The band gaps given here for 9 crystals of three elements were obtained by calculation, using r2SCAN as implemented in GPAW. All crystal structures in this set come from an earlier relaxation with PBEsol. Unlike the other columns, the mean atomic mass was not calculated but taken from the formula of each crystal.

| crystal | band gap (eV) | mean atomic mass (u) |
|---|---|---|
| GaAu4Pb (R3) | 0.00 | 177.47 |
| Sn2SeS (P4/mmm) | 0.00 | 87.11 |
| FeCo8Se8 (Fm-3m) | 0.00 | 68.18 |
| Y2InN3 (I4/mmm) | 1.20 | 55.78 |
| AgSiB (P6_3/mmc) | 0.00 | 48.92 |
| Si6GeSn (P-42m) | 0.31 | 44.98 |
| AlGa2P3 (P6_3mc) | 1.78 | 43.23 |
| ZnGa2O4 (spinel) | 3.18 | 38.40 |
| RbLiO (Pnma) | 3.05 | 36.14 |

As a general tendency, the mean atomic mass is lower where the band gap is larger. Compare Y2InN3 with AgSiB. Although Y2InN3 has the larger band gap (1.20 eV, against 0.00 eV for AgSiB), its mean atomic mass of 55.78 u is higher than the 48.92 u of AgSiB.